This memo reports band gap, density and mean nearest-neighbour distance for 10 crystals that contain zinc. All values come from TM calculations in VASP.

```
crystal             band gap (eV)  density (g/cm³)  mean nearest-neighbour distance (Å)
Zn2CdCo6Si3 (Cmmm)           0.00              8.3                               2.3764
ZnBeTe2 (R3m)                1.78              5.5                               2.4784
ZnTe (R3m)                   1.64              5.8                               2.6205
ZnTe (zinc blende)           1.64              5.8                               2.6230
ZnSe (rock salt)             0.00              6.5                               2.6378
LaZnSi (P6_3/mmc)            0.00              5.9                               2.6921
ZnPd3 (Cmmm)                 0.00             11.2                               2.6959
Mg3ZnTe4 (P-43m)             2.19              4.2                               2.6988
BaZnSi (P6_3/mmc)            0.00              4.9                               2.8182
ZnTe (NiAs type)             0.00              7.0                               2.8347
```

A higher density usually goes with a smaller band gap in this set. Compare ZnTe (R3m) and BaZnSi. The density of ZnTe (R3m) is higher, 5.8 g/cm³ against 4.9 g/cm³, yet its band gap of 1.64 eV is larger than the 0.00 eV of BaZnSi. The density ranges from 4.2 g/cm³ for Mg3ZnTe4 up to 11.2 g/cm³ for ZnPd3. With a density of 5.8 g/cm³ for ZnTe (zinc blende) and 5.9 g/cm³ for LaZnSi, the two match closely, yet their band gaps differ clearly: 1.64 eV against 0.00 eV.